For 14 crystals that contain cobalt, we calculated the density of states near the Fermi level and degree of spin polarisation near the Fermi level with PBEsol as implemented in GPAW.

| crystal | DOS within 0.2 eV of the Fermi level (states/eV per atom) | degree of spin polarisation (%) |
|---|---|---|
| Rb2CoF6 (Fm-3m) | 0.90 | 100.00 |
| BaSrCo2O6 (P-6m2) | 0.47 | 95.66 |
| FeCoNi2 (R3m) | 1.19 | 73.06 |
| CoNi (Pmmn) | 1.07 | 71.84 |
| InCo6BiN2 (P4/mmm) | 0.76 | 58.06 |
| CoPd (P-3m1) | 0.81 | 54.08 |
| Co2Pt2GePb (P-6m2) | 0.91 | 52.72 |
| CdCo (P6/mmm) | 0.77 | 50.05 |
| CoGe (P-3m1) | 0.82 | 43.96 |
| InCo3BiS2 (R-3m) | 0.49 | 29.76 |
| Co3W3SiGe2 (P-62m) | 1.09 | 19.11 |
| Co2Cu3AgSb2 (R3m) | 0.74 | 11.32 |
| CoSi (P4/mmm) | 0.55 | 8.90 |
| Ti2Ta2Co5Ni (P4mm) | 1.09 | 5.75 |

For these crystals, knowing the density of states near the Fermi level says little about the degree of spin polarisation near the Fermi level. Rb2CoF6 and Co2Pt2GePb match closely in density of states near the Fermi level (0.90 states/eV per atom, 0.91 states/eV per atom) but not in degree of spin polarisation near the Fermi level (100.00 %, 52.72 %). Calculations such as these cannot show whether every crystal in the set can be made. Some are known only on paper.